Minimum direct gaps in a set of crystals of three elements

Below are the minimum direct gaps of 10 crystals of three elements. We calculated them with HSE06, using VASP 6.6.1. The geometries come from an earlier relaxation with PBEsol. Unlike the other values, the mean atomic mass is simply worked out from the formula.

```
crystal	structure	mean atomic mass (u)	minimum direct gap (eV)
AlInO3	R-3c	38	3.751
LaTaO4	P2/c	64	5.773
GeSnO4	P-42_1m	43	2.832
Cu2GeSe3	Cc	73	0.433
PbTe2O5	P2_1/c	68	3.778
Si7GeSn4	Pm	62	0.808
KNa2Cl3	Immm	32	6.411
BaCd2As2	P-3m1	102	1.095
Y2Si2O7	C2/m	31	6.660
GePbC2	P3m1	76	0.939
```

Crystals with a higher mean atomic mass tend to have a smaller minimum direct gap. The rule is not strict. Compare LaTaO4 and AlInO3. LaTaO4 has the higher mean atomic mass, 64 u against 38 u. But its minimum direct gap, 5.773 eV, is larger than the 3.751 eV of AlInO3. PbTe2O5 and GeSnO4 also break the pattern. PbTe2O5 has the higher mean atomic mass, at 68 u against 43 u. Yet its minimum direct gap is larger: 3.778 eV against 2.832 eV. The mean minimum direct gap is 1.253 eV for the 4 crystals that contain germanium, and 4.578 eV for the rest.